Worked example: minimum direct gap and electron affinity of films that contain carbon

Here 11 films that contain carbon are compared by their minimum direct gap and electron affinity, each value calculated with LDA as implemented in VASP. Before these calculations, all structures were relaxed with a different method, PBE.

| crystal | crystal structure | film | minimum direct gap (eV) | electron affinity (eV) |
|---|---|---|---|---|
| Na4ZrCO6(100) | C2 | 14.0 Å | 3.1 | 1.82 |
| KCaCO3F(11-20) | P-6m2 | 7.7 Å | 3.8 | 2.24 |
| HfSiC2(11-20) | R3m | 6.6 Å | 0.8 | 3.36 |
| KYC4(010) | C2/m | 9.7 Å | 2.4 | 3.43 |
| SiC(110) | zinc blende | 15.5 Å, H-capped | 1.6 | 3.57 |
| LiBC(11-20) | P6_3/mmc | 6.9 Å | 1.0 | 3.70 |
| Al2CS(11-20) | P3m1 | 5.2 Å | 0.8 | 4.01 |
| TiSi3C4(11-20) | P3m1 | 6.3 Å | 1.0 | 4.14 |
| Si2GeC(100) | Pmn2_1 | 8.6 Å | 0.7 | 4.61 |
| Si3Ge5C2(010) | Cm | 7.3 Å | 0.4 | 4.73 |
| In2CS(11-20) | R3m | 11.5 Å | 0.3 | 4.79 |

As a rule, though not without exceptions, a larger minimum direct gap goes with a smaller electron affinity in this table. Compare SiC(110) with HfSiC2(11-20). With 1.6 eV against 0.8 eV, SiC(110) has the larger minimum direct gap, and still its electron affinity is larger: 3.57 eV against 3.36 eV. If only the 5 crystals that contain silicon are taken, the mean minimum direct gap is 0.9 eV. Without them it is 1.9 eV.